The data set covers 11 crystals of space group C2/c. Their density and mean nearest-neighbour distance are computed values, from PET-OMAD-S calculations run in UPET 0.3.1. The mean atomic mass is not a calculated result. It follows directly from the chemical formula.

| crystal | density (g/cm³) | mean nearest-neighbour distance (Å) | mean atomic mass (u) |
|---|---|---|---|
| Li2CO3 | 2.10 | 1.4884 | 12.3 |
| Al2O3 | 2.89 | 1.7919 | 20.4 |
| K2As4S7 | 3.15 | 2.3991 | 46.3 |
| CO2 | 3.16 | 1.3723 | 14.7 |
| K2Sb4S7 | 3.81 | 2.5707 | 60.7 |
| LaB3O6 | 4.10 | 1.4815 | 26.7 |
| Sc2Ge2O7 | 4.23 | 1.8098 | 31.6 |
| SbPO5 | 4.37 | 1.6558 | 33.2 |
| NiAs2 | 6.76 | 2.2950 | 69.5 |
| Ni4B3 | 7.68 | 1.9669 | 38.2 |
| Ta2O5 | 8.76 | 1.9016 | 63.1 |

- Ta2O5 has the highest density of all entries, at 8.76 g/cm³. At the other end is Li2CO3, with 2.10 g/cm³.
- Sorting the table by mean atomic mass shows that the density is mostly higher where the mean atomic mass is higher, though not in every case.
- K2As4S7 and LaB3O6 go against this tendency. The mean atomic mass of K2As4S7 is higher (46.3 u compared with 26.7 u), but its density, at 3.15 g/cm³, is lower than the 4.10 g/cm³ of LaB3O6.
- K2As4S7 is less dense than LaB3O6 although its atoms are heavier, because they take up more room: 24.39 Å³ per atom against 10.83 Å³.